For 20 crystals that contain gallium, mean nearest-neighbour distance, effective hole mass and band gap were calculated with r2SCAN using the unnamed code. The results are given below.

```json
[
  {"crystal": "YGaN2", "structure": "P-4m2", "mean nearest-neighbour distance (Å)": 2.071, "hole mass (mₑ)": 1.402, "band gap (eV)": 0.80},
  {"crystal": "SrCa2Ga3Ge3H3", "structure": "R3", "mean nearest-neighbour distance (Å)": 2.087, "hole mass (mₑ)": 0.276, "band gap (eV)": 0.77},
  {"crystal": "Sc6Al3GaN10", "structure": "Amm2", "mean nearest-neighbour distance (Å)": 2.113, "hole mass (mₑ)": 0.348, "band gap (eV)": 0.73},
  {"crystal": "YSc2Ga2N5", "structure": "R3m", "mean nearest-neighbour distance (Å)": 2.215, "hole mass (mₑ)": 0.664, "band gap (eV)": 1.22},
  {"crystal": "Sc3GaInN5", "structure": "R3m", "mean nearest-neighbour distance (Å)": 2.225, "hole mass (mₑ)": 0.610, "band gap (eV)": 1.50},
  {"crystal": "GaAgSnS4", "structure": "I-4", "mean nearest-neighbour distance (Å)": 2.343, "hole mass (mₑ)": 1.801, "band gap (eV)": 1.87},
  {"crystal": "Al3Ga5As4P4", "structure": "Cm", "mean nearest-neighbour distance (Å)": 2.387, "hole mass (mₑ)": 0.220, "band gap (eV)": 1.68},
  {"crystal": "NaGaS2", "structure": "I-42d", "mean nearest-neighbour distance (Å)": 2.404, "hole mass (mₑ)": 0.682, "band gap (eV)": 3.28},
  {"crystal": "Ga6S7", "structure": "P2_1/m", "mean nearest-neighbour distance (Å)": 2.408, "hole mass (mₑ)": 1.397, "band gap (eV)": 0.50},
  {"crystal": "AlGa3SbAsP2", "structure": "Pm", "mean nearest-neighbour distance (Å)": 2.417, "hole mass (mₑ)": 0.228, "band gap (eV)": 0.65},
  {"crystal": "Ga3In4AsP6", "structure": "Cm", "mean nearest-neighbour distance (Å)": 2.436, "hole mass (mₑ)": 0.179, "band gap (eV)": 1.21},
  {"crystal": "GaCd2AgSe3S", "structure": "Cm", "mean nearest-neighbour distance (Å)": 2.438, "hole mass (mₑ)": 0.334, "band gap (eV)": 1.02},
  {"crystal": "Al3GaSbAs2P", "structure": "Pm", "mean nearest-neighbour distance (Å)": 2.443, "hole mass (mₑ)": 0.288, "band gap (eV)": 0.86},
  {"crystal": "GaIn5As2P4", "structure": "P1", "mean nearest-neighbour distance (Å)": 2.495, "hole mass (mₑ)": 0.149, "band gap (eV)": 0.78},
  {"crystal": "AlGa2InSbAs3", "structure": "Pm", "mean nearest-neighbour distance (Å)": 2.497, "hole mass (mₑ)": 0.129, "band gap (eV)": 0.66},
  {"crystal": "GaIn3SbP3", "structure": "R3m", "mean nearest-neighbour distance (Å)": 2.502, "hole mass (mₑ)": 0.119, "band gap (eV)": 0.41},
  {"crystal": "GaIn4As2P3", "structure": "I-4m2", "mean nearest-neighbour distance (Å)": 2.535, "hole mass (mₑ)": 0.124, "band gap (eV)": 0.69},
  {"crystal": "GaCdSbSe", "structure": "R3m", "mean nearest-neighbour distance (Å)": 2.566, "hole mass (mₑ)": 0.100, "band gap (eV)": 0.57},
  {"crystal": "Al2GaIn2Sb4As", "structure": "C2", "mean nearest-neighbour distance (Å)": 2.654, "hole mass (mₑ)": 0.113, "band gap (eV)": 0.64},
  {"crystal": "Al2Ga2InSb5", "structure": "R3m", "mean nearest-neighbour distance (Å)": 2.677, "hole mass (mₑ)": 0.113, "band gap (eV)": 0.40}
]
```

The largest value of mean nearest-neighbour distance is found for Al2Ga2InSb5, the smallest for YGaN2. The two values are 2.677 Å and 2.071 Å. On the whole, mean nearest-neighbour distance decreases as effective hole mass increases. Entries with a larger effective hole mass mostly show a smaller mean nearest-neighbour distance. The tendency does not hold for Ga6S7 compared with SrCa2Ga3Ge3H3. Although the effective hole mass of Ga6S7 is larger (1.397 mₑ against 0.276 mₑ), its mean nearest-neighbour distance, 2.408 Å, is larger than the 2.087 Å of SrCa2Ga3Ge3H3. GaCd2AgSe3S and Al3Ga5As4P4 also run counter to the tendency. Of the two, GaCd2AgSe3S has the larger effective hole mass (0.334 mₑ versus 0.220 mₑ), while its mean nearest-neighbour distance is larger (2.438 Å versus 2.387 Å).